**Results for crystals that contain tin: minimum direct gaps**

Calculated minimum direct gaps (method PBEsol, code GPAW) are tabulated for 8 crystals that contain tin. All calculations start from structures previously relaxed with r2SCAN. Unlike the other columns, the mean atomic mass does not come from the calculations but from the formula.

| crystal | structure | mean atomic mass (u) | minimum direct gap (eV) |
|---|---|---|---|
| Si5Sn3 | P-43m | 62.07 | 0.55 |
| Ge3Sn3N8 | Pm | 49.01 | 0.69 |
| HfNiSn | half-Heusler | 118.63 | 1.12 |
| GeSnO4 | Pnc2 | 42.56 | 1.24 |
| SnO2 | C222_1 | 50.24 | 2.27 |
| HfSi2SnO8 | Imm2 | 40.11 | 2.72 |
| Si3SnO8 | Pmmm | 27.58 | 2.88 |
| SnSiO4 | Pc | 35.13 | 3.40 |

Where the mean atomic mass is higher, the minimum direct gap is usually smaller. HfNiSn and Si5Sn3 do not follow this: HfNiSn has the higher mean atomic mass (118.63 u against 62.07 u), but its minimum direct gap is larger (1.12 eV against 0.55 eV). Of the entries, 5 contain oxygen. Their mean minimum direct gap is 2.50 eV, compared with 0.79 eV for the remainder.